For 14 crystals of space group Amm2 that contain oxygen, the effective hole mass and density were calculated with PBE in SIESTA, and the results are collected in the following table.

\begin{tabular}{lrr}
\hline
crystal & hole mass (mₑ) & density (g/cm³) \\
\hline
ZrTiPb2O6 & 0.59 & 7.671 \\
MgNb2SnO8 & 1.51 & 4.457 \\
MgZn3O4 & 0.70 & 4.568 \\
TaAlPb2O6 & 0.50 & 9.486 \\
LaTaPb2O6 & 1.00 & 7.472 \\
TiSnO3 & 0.47 & 5.440 \\
MgTa2SnO8 & 1.52 & 6.205 \\
Ta2NbVO10 & 2.69 & 4.807 \\
TaPb2BiO6 & 0.66 & 8.413 \\
BaHf2PbO6 & 1.64 & 8.957 \\
Zn3CdO4 & 0.30 & 5.479 \\
CaZr2PbO6 & 0.68 & 6.131 \\
Ba2ScTaO6 & 1.68 & 6.868 \\
BaSrHf2O6 & 0.89 & 7.806 \\
\hline
\end{tabular}

When the entries are compared, no systematic connection is found between the effective hole mass and the density. When the 6 crystals that contain lead are taken separately, their densities average 8.022 g/cm³. The other crystals average 5.704 g/cm³. The density ranges from 4.457 g/cm³ for MgNb2SnO8 to 9.486 g/cm³ for TaAlPb2O6.